Table of crystals that contain bromine with their effective hole mass and band gap

Here are 14 crystals that contain bromine with their effective hole mass and band gap. The values come from r2SCAN calculations run in Quantum ESPRESSO 7.5. Before these calculations, the structures had been relaxed with PBEsol, which is another method. The mean atomic mass isn't a calculated result. It follows directly from the formula.

| crystal | hole mass (mₑ) | mean atomic mass (u) | band gap (eV) |
|---|---|---|---|
| BaBrF (P4/nmm) | 1.131 | 78.74 | 5.31 |
| RbK5Br6 (C2/m) | 1.338 | 63.37 | 5.00 |
| NaBr (rock salt) | 1.014 | 51.45 | 4.94 |
| NaBrO3 (P2_13) | 6.346 | 30.18 | 4.91 |
| RbBr (rock salt) | 1.413 | 82.69 | 4.85 |
| Na4IBr3O12 (R3) | 4.005 | 32.53 | 4.59 |
| Sr2H2BrCl (P4mm) | 0.849 | 48.77 | 4.38 |
| Na2IBrO6 (P2_1) | 2.521 | 34.88 | 4.32 |
| Na6BrClO2 (Fm-3m) | 1.781 | 28.53 | 2.59 |
| Na3BrO (Pm-3m) | 1.632 | 32.97 | 2.52 |
| NaAgBr2 (P4/mmm) | 0.601 | 72.67 | 1.50 |
| KAg3Br4 (Pm-3m) | 0.657 | 85.29 | 1.31 |
| CsRbSI3Br3 (R3m) | 0.924 | 96.76 | 1.01 |
| Rb2SI3Br3 (R3m) | 0.900 | 91.49 | 0.92 |

At the top end for effective hole mass is NaBrO3 with 6.346 mₑ. At the bottom is NaAgBr2 with 0.601 mₑ. The mean atomic mass and the effective hole mass tend to move in opposite directions here. Where the mean atomic mass is higher, the effective hole mass is usually smaller. RbBr and Sr2H2BrCl go against it. The mean atomic mass of RbBr is higher than that of Sr2H2BrCl (82.69 u and 48.77 u), but the effective hole mass of RbBr is larger: 1.413 mₑ compared with 0.849 mₑ. Na4IBr3O12 and Na3BrO have nearly the same mean atomic mass (32.53 u and 32.97 u), but clearly different values of effective hole mass: 4.005 mₑ and 1.632 mₑ. Split the table by whether the crystals contain oxygen: the 5 that do average 3.257 mₑ in effective hole mass, the others 0.981 mₑ.